**Table of Poisson's ratio, longitudinal speed of sound, volume per atom and Young's modulus for crystals that contain tin**

Below are the Poisson's ratio, longitudinal speed of sound, volume per atom and Young's modulus of 14 crystals that contain tin, all calculated with SevenNet-l3i5 using SevenNet 0.13.0.

| crystal | structure | Poisson's ratio | longitudinal speed of sound (km/s) | volume per atom (Å³) | Young's modulus (GPa) |
|---|---|---|---|---|---|
| HfGa2Cu2SnO8 | Imm2 | 0.4179 | 5.24 | 11.945 | 75 |
| Ni3Ag2AuSn2 | Pmm2 | 0.4169 | 3.82 | 15.962 | 63 |
| Ni2WSn | Heusler | 0.4081 | 4.59 | 14.186 | 113 |
| V6InSn | Pm-3 | 0.4017 | 5.25 | 15.454 | 92 |
| V12AlSn3 | Fm-3 | 0.3909 | 5.45 | 14.983 | 102 |
| HfSi2Ge2Sn3O16 | C2 | 0.3776 | 6.11 | 10.417 | 133 |
| AlNi2Cu3AgSn | Pmm2 | 0.3749 | 4.53 | 13.769 | 96 |
| ZnSnAs2 | R3m | 0.3453 | 3.70 | 26.334 | 46 |
| Si3Ge2SnN8 | C2 | 0.2980 | 8.29 | 11.324 | 247 |
| Sn3Te2S | P-3m1 | 0.2895 | 3.49 | 29.774 | 56 |
| CaSn2PbO6 | P4/mmm | 0.2732 | 5.96 | 13.747 | 198 |
| Si7SnC8 | P3m1 | 0.2591 | 9.68 | 11.188 | 292 |
| Ge2SnTeSe2 | P-3m1 | 0.2575 | 3.92 | 25.962 | 74 |
| NaInSnO4 | Pmc2_1 | 0.2516 | 5.00 | 13.138 | 120 |

The highest longitudinal speed of sound in the table belongs to Si7SnC8 (9.68 km/s), the lowest to Sn3Te2S (3.49 km/s). Where the longitudinal speed of sound is higher, the Young's modulus is mostly higher too.

An exception to this is V6InSn. Its longitudinal speed of sound (5.25 km/s) is higher than that of Ni2WSn (4.59 km/s), yet its Young's modulus (92 GPa) is lower than the 113 GPa of Ni2WSn. I split the table into the 3 crystals that contain silicon and the others. The mean longitudinal speed of sound is 8.03 km/s in the first group and 4.63 km/s in the second.